Band gap, effective hole mass and effective electron mass for a set of crystals that contain silicon

The following table collects the calculated band gap, effective hole mass and effective electron mass of 15 crystals that contain silicon. The calculations were carried out in GPAW 26.7.0 at the GLLB-SC level. The structures used here are those obtained earlier by relaxation with r2SCAN.

| crystal | structure | band gap (eV) | hole mass (mₑ) | electron mass (mₑ) |
|---|---|---|---|---|
| Si14GeSn | P-42m | 0.62 | 0.24 | 0.27 |
| Si2SnC3 | P6_3mc | 2.07 | 0.48 | 0.65 |
| Si6SnC5 | P31m | 1.25 | 0.52 | 0.45 |
| ZrSi2GeO8 | C2/m | 5.88 | 1.85 | 0.47 |
| Si4GeSn | C222_1 | 0.79 | 0.18 | 0.28 |
| Si11Ge5 | Pm | 0.81 | 0.18 | 0.27 |
| Si3GeO8 | C2/m | 6.55 | 1.32 | 0.50 |
| Si3Sn2C | P321 | 0.86 | 0.41 | 0.39 |
| TiSiC2 | P6_3mc | 2.00 | 0.85 | 0.48 |
| BaSi6N8 | Imm2 | 5.69 | 2.02 | 1.21 |
| Si3SnC2 | P321 | 1.44 | 0.33 | 0.41 |
| SiGe | wurtzite | 0.79 | 0.19 | 0.28 |
| Zn4SiGeSn2N8 | P1 | 2.34 | 0.51 | 0.18 |
| HfSi4GeN8 | Pm | 4.94 | 1.52 | 0.58 |
| HfTiSi2S8 | I-4m2 | 1.85 | 1.04 | 2.15 |

With respect to the effective electron mass, the extremes are HfTiSi2S8 at 2.15 mₑ and Zn4SiGeSn2N8 at 0.18 mₑ. Crystals with a larger effective electron mass tend to have a larger effective hole mass as well.

A counterexample is provided by Si2SnC3 and ZrSi2GeO8. The effective electron mass is 0.65 mₑ for Si2SnC3 and 0.47 mₑ for ZrSi2GeO8, so that of Si2SnC3 is larger. The effective hole mass is 0.48 mₑ for Si2SnC3 and 1.85 mₑ for ZrSi2GeO8, so that of Si2SnC3 is smaller. Likewise, Si4GeSn has a larger effective electron mass than Zn4SiGeSn2N8, at 0.28 mₑ compared with 0.18 mₑ, but the effective hole mass of Si4GeSn (0.18 mₑ) is smaller than that of Zn4SiGeSn2N8 (0.51 mₑ). The mean effective electron mass is 0.35 mₑ over the 8 crystals that contain germanium and 0.82 mₑ over the remaining ones.